# Crystals that contain nickel: mean nearest-neighbour distance, density and net spin moment per atom

The values in the table are computed ones: the mean nearest-neighbour distance, density and net spin moment per atom of 7 crystals that contain nickel, from r2SCAN runs in the unnamed plane-wave code. The mean atomic mass is included for reference and is simply worked out from the formula of each crystal.

| crystal | mean nearest-neighbour distance (Å) | mean atomic mass (u) | density (g/cm³) | net moment per atom (μB) |
|---|---|---|---|---|
| LiNiP2O7 (C2) | 1.5992 | 21.78 | 3.604 | 0.1 |
| Ni3TeO6 (R3) | 1.9681 | 39.97 | 6.417 | 0.6 |
| Fe3Co2Ni7 (P2/m) | 2.4668 | 58.02 | 8.862 | 1.4 |
| La2NiS4 (I4/mmm) | 2.5206 | 66.39 | 5.113 | 0.0 |
| Fe3Ni8Pt (Pmmm) | 2.4890 | 69.35 | 10.165 | 1.3 |
| CoNi4Pd2Pt (P4mm) | 2.4886 | 87.70 | 11.706 | 0.8 |
| MnFeNi2Pt4 (I4/mmm) | 2.6626 | 126.06 | 15.308 | 1.3 |

MnFeNi2Pt4 has the largest mean nearest-neighbour distance in the table, at 2.6626 Å, and LiNiP2O7 has the smallest mean nearest-neighbour distance, at 1.5992 Å. There is a tendency in the table: a larger mean nearest-neighbour distance mostly comes with a higher mean atomic mass. The tendency does not hold for La2NiS4 and CoNi4Pd2Pt. The mean nearest-neighbour distance of La2NiS4 is larger, 2.5206 Å compared with 2.4886 Å, but its mean atomic mass, 66.39 u, is lower than that of CoNi4Pd2Pt, 87.70 u.